### Bulk modulus, density, shear modulus and volume per atom of crystals of 5 elements

I ran PET-OMat-S calculations in UPET 0.3.1 for 13 crystals of 5 elements. The table gives their bulk modulus, density, shear modulus and volume per atom.

```
crystal         structure  bulk modulus (GPa)  density (g/cm³)  shear modulus (GPa)  volume per atom (Å³)
CsRbCdSnI6           P2/m               16.68            4.419                 6.34                  45.5
MgCdHg2Te3S          Amm2               36.37            5.938                13.49                  33.3
Al2GaInSb3As           Pm               47.56            4.697                26.64                  30.0
AlGa3InSb4As           Cm               45.00            5.089                26.31                  29.8
Sr4Sn2BiSbP4         I4mm               40.77            4.853                20.37                  29.7
Zn2Cd2Hg2Se3S3         Pm               50.04            5.768                18.32                  26.1
Al2Ga5InSb2P6        Fmm2               64.42            4.164                37.93                  23.6
AlGaIn2Se3S3           P1               62.97            4.893                19.79                  22.4
TaNbGe2BiSb          Imm2              118.48           10.306                68.41                  20.1
CeYZn2Cu2P4            Pc               84.28            5.566                39.10                  18.2
CoNiIrRuSi8          Pmm2              159.75            6.168                30.92                  14.3
Mg3ZnSi2Ge2N8          P1              161.61            4.126                97.73                  11.4
Ta2Nb2V2C5N            Pm              250.36            8.841               104.01                  11.3
```

For volume per atom, CsRbCdSnI6 is at the top with 45.5 Å³. Ta2Nb2V2C5N is at the bottom with 11.3 Å³. Crystals with a higher bulk modulus mostly have a smaller volume per atom. It is a tendency, not a strict rule. Al2GaInSb3As and Sr4Sn2BiSbP4 go against this. Al2GaInSb3As has the higher bulk modulus, 47.56 GPa against 40.77 GPa. Yet its volume per atom is larger, 30.0 Å³ against 29.7 Å³. Averaged over the 3 crystals that contain cadmium, the volume per atom is 35.0 Å³. For the rest it is 21.1 Å³.